### Computed band gap, mean nearest-neighbour distance and ionisation energy of selected films that contain sulfur

The following band gap, mean nearest-neighbour distance and ionisation energy of 10 films that contain sulfur come from calculations I ran in SIESTA with WC.

| crystal | crystal structure | film | band gap (eV) | mean nearest-neighbour distance (Å) | ionisation energy (eV) |
|---|---|---|---|---|---|
| ZnS(10-10) | wurtzite | 6.6 Å | 2.6 | 2.27 | 6.0 |
| CdZnS2(11-20) | P3m1 | 7.9 Å | 2.4 | 2.35 | 6.1 |
| KAuS(100) | Cmcm | 6.3 Å | 2.1 | 2.60 | 4.6 |
| Zn2TeS(11-20) | R3m | 8.1 Å | 2.0 | 2.39 | 5.5 |
| SnS2(110) | I-42d | 13.6 Å | 1.3 | 2.40 | 6.4 |
| PbS(001) | rock salt | 12.0 Å | 1.2 | 2.78 | 4.5 |
| CuInS2(110) | I-42d | 5.9 Å | 1.0 | 2.30 | 5.3 |
| SnPbSeS(11-20) | R3m | 8.4 Å | 1.0 | 2.73 | 4.5 |
| Cd4PbS5(010) | C2/m | 7.8 Å | 0.8 | 2.56 | 4.9 |
| HgS(10-10) | wurtzite | 14.4 Å | 0.6 | 2.51 | 5.5 |

- As a rule, a larger mean nearest-neighbour distance goes with a lower ionisation energy here, with some exceptions.
- The tendency does not hold for SnS2(110) and CuInS2(110). Although SnS2(110) has the larger mean nearest-neighbour distance, 2.40 Å compared with 2.30 Å, its ionisation energy of 6.4 eV is higher than the 5.3 eV of CuInS2(110).
- The mean nearest-neighbour distance is largest for PbS(001) and smallest for ZnS(10-10).